## Films that contain antimony: mean nearest-neighbour distance and surface energy

The table holds 14 films that contain antimony. It lists their mean nearest-neighbour distance and surface energy. UPET was used to compute these with PET-OMAD-S.

| crystal | crystal structure | film | mean nearest-neighbour distance (Å) | surface energy (J/m²) |
|---|---|---|---|---|
| IrSbS(100) | Pmn2_1 | 7.7 Å | 2.3551 | 1.432 |
| Ga2SbP(11-20) | R3m | 4.0 Å | 2.3788 | 0.485 |
| Ga3SbP2(11-20) | P3m1 | 6.0 Å | 2.3892 | 0.658 |
| AlGaSbP(11-20) | R3m | 6.3 Å | 2.4242 | 0.612 |
| GaCdSbSe(11-20) | R3m | 19.4 Å | 2.5402 | 0.400 |
| GaInSbAs(11-20) | R3m | 6.6 Å | 2.5646 | 0.412 |
| GaSb(110) | zinc blende | 4.3 Å | 2.6016 | 0.460 |
| GaInSb2(11-20) | P3m1 | 6.7 Å | 2.6792 | 0.410 |
| Lu2Pt2BiSb(11-20) | R3m | 9.2 Å | 2.7284 | 1.147 |
| Zr2GaSb(010) | Amm2 | 5.8 Å | 2.7600 | 1.716 |
| NbSb2(110) | C2/m | 13.4 Å | 2.8236 | 1.132 |
| BiSb3(11-20) | R3m | 6.6 Å | 2.8665 | 0.573 |
| In6Sb5P(10-10) | P-3m1 | 3.7 Å | 2.8984 | 0.443 |
| LaSb2(110) | Cmce | 4.5 Å | 2.9813 | 0.509 |

In this table, the mean nearest-neighbour distance and the surface energy show no clear relation. Split the table by whether the crystals contain indium. The 3 that do have a mean surface energy of 0.422 J/m². The rest have 0.829 J/m².